Density and magnetocrystalline anisotropy per volume, computed for crystals of space group P4/mmm

This table contains 9 crystals of space group P4/mmm with their density and magnetocrystalline anisotropy per volume, calculated with r2SCAN in the unnamed code.

```
crystal     density (g/cm³)  magnetic anisotropy per volume, positive for an easy axis (MJ/m³)
Mn4Co3Ni               8.07                                                                0.1
FeNiPd2               10.24                                                                0.1
ZnFe2Co4Si             8.30                                                               -0.2
Sc2InCo                5.74                                                                0.0
Mn4Co3Pd               8.42                                                                0.4
Sc2AlCo                4.13                                                                0.1
Mn4Co3Pt               9.92                                                                4.0
CrPdPt2               15.46                                                               -7.1
Sc2GaCo                5.26                                                                0.1
```

Of all entries, Mn4Co3Pt has the highest magnetocrystalline anisotropy per volume, at 4.0 MJ/m³, and CrPdPt2 the lowest, at -7.1 MJ/m³. There is no evident relation between magnetocrystalline anisotropy per volume and density among these crystals.